Computed values of band gaps for crystals of space group P4/mmm that contain oxygen

Calculations with PBE in GPAW were carried out for 9 crystals of space group P4/mmm that contain oxygen, and the resulting band gaps are tabulated below. The geometries were taken from an earlier relaxation carried out with PBEsol. The column of mean atomic masses was derived from the formulas, not from the calculations.

```
crystal    mean atomic mass (u)  band gap (eV)
Sr2ZrHfO6                 54.09           3.52
KLaSn2O6                  51.14           1.58
BaCaSn2O6                 51.08           1.31
TiSiPb2O6                 58.63           0.96
TaInGe2O6                 53.70           0.69
Ca2FeNiO6                 29.07           0.00
BaAl2SnO6                 40.60           0.00
BaNb2PbO6                 62.63           0.00
ScRu2BiO6                 55.21           0.00
```

No clear relation between the mean atomic mass and the band gap can be seen in this table. A similar mean atomic mass does not guarantee a similar band gap. For Sr2ZrHfO6 and TaInGe2O6, the mean atomic mass is 54.09 u and 53.70 u, but the band gap is 3.52 eV and 0.69 eV. These calculations say nothing about whether each crystal can be made. Some of the crystals considered exist only on paper.